The table below lists the density, volume per atom and band gap of 16 crystals that contain chlorine, as calculated with r2SCAN in VASP 6.6.1.

```
crystal	density (g/cm³)	volume per atom (Å³)	band gap (eV)
Ta2Cl (C2/m)	12.21	18.01	0.00
GaAuNCl (R3m)	8.49	15.45	0.00
ZrPtSb2Cl2 (P2/m)	6.44	25.82	0.00
V2Cl (C222)	5.06	15.01	0.00
InAgAsCl (P3m1)	4.93	28.07	0.73
PbCl2 (rutile)	4.58	33.59	3.47
InCl (CsCl type)	4.52	27.59	1.46
Cs2InTlCl6 (P4/mmm)	3.96	33.43	0.00
Mg3Cu2Cl2O4 (I4/mmm)	3.79	13.33	0.00
MgCuPCl (P4/mmm)	3.69	17.34	0.00
KLiSn4Cl10 (I422)	3.37	26.94	3.26
KSn2Cl5 (I4/mcm)	3.35	28.10	3.25
Rb2SnCl6 (Fm-3m)	3.19	29.10	3.06
RbGeCl3 (P2_1/m)	2.83	31.03	4.07
YBiCl6 (P4/mmm)	2.80	37.91	2.92
K2BrCl (P4/mmm)	2.38	33.70	5.37
```

The volume per atom and the band gap tend to increase together: where the volume per atom is larger, the band gap is mostly larger too. One departure from this pattern concerns Cs2InTlCl6 and KLiSn4Cl10. The volume per atom of Cs2InTlCl6 is larger (33.43 Å³ against 26.94 Å³), while its band gap is smaller (0.00 eV against 3.26 eV).